Films with (11-20) faces: calculated density of states near the Fermi level and net spin moment per atom

This table gives density of states near the Fermi level and net spin moment per atom for 10 films with (11-20) faces. The values are not measured. They were calculated with PBE, using SIESTA. All structures had first been relaxed with PBEsol. The properties were then calculated with another method.

| crystal | crystal structure | film | DOS within 0.2 eV of the Fermi level (states/eV per atom) | net moment per atom (μB) |
|---|---|---|---|---|
| FePd(11-20) | R-3m | 5.3 Å | 0.9 | 1.7 |
| Cr3Te2Se(11-20) | P-6m2 | 7.6 Å | 0.4 | 2.0 |
| NiCu3(11-20) | R-3m | 5.0 Å | 0.7 | 0.1 |
| NiPd(11-20) | R-3m | 5.3 Å | 1.7 | 0.6 |
| VFe2N3(11-20) | P3m1 | 6.0 Å | 0.8 | 0.1 |
| FeCu(11-20) | R-3m | 8.7 Å | 0.8 | 1.3 |
| CoPd(11-20) | WC type | 7.9 Å | 1.2 | 1.1 |
| CoNiCu(11-20) | P3m1 | 4.9 Å | 1.1 | 0.8 |
| CoPt(11-20) | WC type | 9.4 Å | 1.2 | 1.1 |
| CoRh(11-20) | WC type | 7.8 Å | 1.4 | 1.3 |

The highest density of states near the Fermi level in the table belongs to NiPd(11-20) (1.7 states/eV per atom), and the lowest to Cr3Te2Se(11-20) (0.4 states/eV per atom). Knowing the net spin moment per atom of a crystal in this table does not tell us much about its density of states near the Fermi level.